## Calculated density and shortest interatomic distance for crystals that contain aluminium

This table contains calculated values of the density and shortest interatomic distance for 10 crystals that contain aluminium. The calculations were made with PBEsol in the unnamed code.

\begin{tabular}{lrrr}
\hline
crystal & structure & density (g/cm³) & shortest distance (Å) \\
\hline
AlCr3B4 & Pmmm & 5.5 & 1.73 \\
AlZnInO4 & R3m & 5.7 & 1.88 \\
Ru2AlC & P6\_3/mmc & 8.5 & 2.09 \\
AlNi3 & P6\_3/mmc & 7.7 & 2.47 \\
Al2Ru & Fddd & 6.3 & 2.57 \\
AlPt3 & I4/mcm & 17.5 & 2.58 \\
AlRu & CsCl type & 8.1 & 2.58 \\
TiAl & CsCl type & 4.0 & 2.73 \\
AlPt3 & Cu3Au type & 17.5 & 2.74 \\
TiAl & P4/mmm & 3.9 & 2.80 \\
\hline
\end{tabular}

For these crystals, the shortest interatomic distance shows no clear dependence on the density.